Density of states near the Fermi level and work function of films with (311) faces from calculation

The following table gives density of states near the Fermi level and work function for 7 films with (311) faces. The values were obtained with HSE06, as implemented in the unnamed plane-wave code. Before these calculations, all structures had been relaxed with r2SCAN.

| crystal | crystal structure | film | DOS within 0.2 eV of the Fermi level (states/eV per atom) | work function (eV) |
|---|---|---|---|---|
| Ni3Si(311) | Cu3Au type | 7.3 Å | 0.479 | 4.7 |
| VIr3(311) | Cu3Au type | 3.4 Å | 0.738 | 4.6 |
| GaFe3(311) | Cu3Au type | 4.3 Å | 0.274 | 4.5 |
| Al2Pt(311) | antifluorite | 3.6 Å | 0.590 | 4.2 |
| Ni3Ge(311) | Cu3Au type | 6.4 Å | 0.474 | 4.6 |
| Fe3Pt(311) | Cu3Au type | 4.4 Å | 0.308 | 4.4 |
| InPt3(311) | Cu3Au type | 7.2 Å | 0.472 | 4.9 |

Within this set, knowing the work function of a crystal says little about its density of states near the Fermi level. The highest density of states near the Fermi level belongs to VIr3(311) (0.738 states/eV per atom). The lowest belongs to GaFe3(311) (0.274 states/eV per atom).